## Longitudinal speed of sound and shear modulus of crystals that contain gallium

This entry collects longitudinal speed of sound and shear modulus of 10 crystals that contain gallium. We calculated everything with PET-OMat-S, using UPET 0.3.1.

```
crystal,longitudinal speed of sound (km/s),shear modulus (GPa)
GaBP2 (I2_12_12_1),7.5,79.2
Ga4InN5 (R-3m),6.8,117.7
VGa3O7 (R3m),6.6,49.8
GaN (P6_3/mmc),6.3,78.0
TiAlGa2P4 (Pm),5.8,27.9
AlGaAsN (Pm),5.4,43.6
Al3Ga (Cmmm),4.8,15.5
Al4Ga2Sb3As3 (Pm),4.7,32.0
GaCuSi (half-Heusler),4.3,12.7
AlGa6In5Sb9As3 (Cm),3.8,24.0
```

Shear modulus and longitudinal speed of sound tend to go up together here: where the shear modulus is higher, the longitudinal speed of sound is mostly higher as well. Compare Ga4InN5 with GaBP2: shear modulus is 117.7 GPa and 79.2 GPa, longitudinal speed of sound is 6.8 km/s and 7.5 km/s. So Ga4InN5 has the higher shear modulus but the lower longitudinal speed of sound. Whether all of these crystals can be made is not something these calculations tell us, and some of them exist only on paper.